# On the longitudinal speed of sound and formation energy of crystals that contain tellurium

Below are longitudinal speed of sound and formation energy of 10 crystals that contain tellurium, all computed with r2SCAN using the unnamed plane-wave code.

| crystal | longitudinal speed of sound (km/s) | formation energy (eV/atom) |
|---|---|---|
| PdPt3Te3Se5 (R3) | 3.8 | -0.250 |
| Ba2MgTeO6 (Fm-3m) | 6.0 | -2.521 |
| Th4As3PTe4 (I-42m) | 3.9 | -1.358 |
| La3TeS2 (I4/mmm) | 4.5 | -2.157 |
| MgGa2Te4 (I-4) | 3.3 | -0.599 |
| GeSn2Te2Se2 (C2/m) | 3.4 | -0.189 |
| Zr3Te2Se (Cmcm) | 5.0 | -1.094 |
| TlAgTe (Pnma) | 2.5 | -0.262 |
| HgZnTe2 (R3m) | 3.2 | -0.359 |
| Ca2MgTeO6 (Fm-3m) | 7.6 | -2.457 |

Values of formation energy run from -2.521 eV/atom (Ba2MgTeO6) up to -0.189 eV/atom (GeSn2Te2Se2). Broadly, a crystal with a higher longitudinal speed of sound has a lower formation energy. This does not hold for PdPt3Te3Se5 and MgGa2Te4. Although PdPt3Te3Se5 has the higher longitudinal speed of sound (3.8 km/s against 3.3 km/s), its formation energy of -0.250 eV/atom is higher than the -0.599 eV/atom of MgGa2Te4. Averaged over the 3 crystals that contain magnesium, the formation energy is -1.859 eV/atom. For the rest it is -0.810 eV/atom.